Computed mean nearest-neighbour distances for crystals that contain hafnium

The table below lists the mean nearest-neighbour distances of 12 crystals that contain hafnium, calculated with r2SCAN in VASP. Unlike the other columns, the mean atomic mass is obtained from the formula rather than from the calculations.

```
crystal,structure,mean atomic mass (u),mean nearest-neighbour distance (Å)
ZrHfPb2O6,I4mm,78.01,2.134
HfMoCN,I-4m2,75.11,2.159
HfNbN2,R-3m,74.85,2.217
HfWSiC,R3m,100.61,2.290
HfCo2PdSi4,Pm,64.39,2.362
ZrHfRu4Si4,P4/mmm,78.63,2.486
Hf2VPtSi4,Pm,89.42,2.488
Hf3TiSe8,P1,101.26,2.604
HfMoSi2,Pmm2,82.65,2.632
Hf4CoIr3Sb4,P-43m,153.05,2.661
Hf3Pt,Pm-3n,182.64,2.764
Zr3Hf3AlSn,R3,119.35,2.832
```

The table shows a tendency for the mean atomic mass to be higher in crystals whose mean nearest-neighbour distance is larger. HfCo2PdSi4 and ZrHfPb2O6 run against this tendency. HfCo2PdSi4 has the larger mean nearest-neighbour distance of the two (2.362 Å and 2.134 Å), while its mean atomic mass is lower (64.39 u and 78.01 u). The trend also fails for ZrHfRu4Si4 relative to HfWSiC. Although the mean nearest-neighbour distance of ZrHfRu4Si4, at 2.486 Å, is larger than the 2.290 Å of HfWSiC, the mean atomic mass of ZrHfRu4Si4 is lower, with 78.63 u compared with 100.61 u. The largest mean nearest-neighbour distance in the table belongs to Zr3Hf3AlSn (2.832 Å), the smallest to ZrHfPb2O6 (2.134 Å).